This table covers 6 point defects in crystals that contain indium. Its columns give the maximum gap near the Fermi level and maximum atomic spin moment. The numbers come from r2SCAN+D3(BJ) calculations run in VASP 6.6.1.

| crystal | crystal structure | defect | max. gap near the Fermi level (eV) | max. spin moment of an atom (μB) |
|---|---|---|---|---|
| InSe | P6_3/mmc | Sr-doped, cell of 32 atoms | 0.308 | 0.2 |
| In2SeS | P-3m1 | In vacancy (next to 1 In and 3 Se), cell of 31 atoms | 0.330 | 0.2 |
| GaIn3Se3S | P3m1 | In-on-Se antisite (site 3 of 3), cell of 32 atoms | 0.388 | 0.1 |
| Ga2In2Se3S | P3m1 | Ga vacancy (site 1 of 2), cell of 31 atoms | 0.600 | 0.1 |
| InBi3Se6 | Cm | Hf-doped, cell of 30 atoms | 0.687 | 0.1 |
| Ga3InS4 | P3m1 | Ga vacancy (site 2 of 3), cell of 31 atoms | 1.020 | 0.1 |

A pattern appears when we sort by maximum gap near the Fermi level. As the maximum gap near the Fermi level becomes larger, the maximum atomic spin moment mostly becomes smaller. Some crystals may break the pattern. The maximum gap near the Fermi level is largest for the Ga vacancy in Ga3InS4. Its value is 1.020 eV. The maximum gap near the Fermi level is smallest for Sr-doped InSe. Its value is 0.308 eV.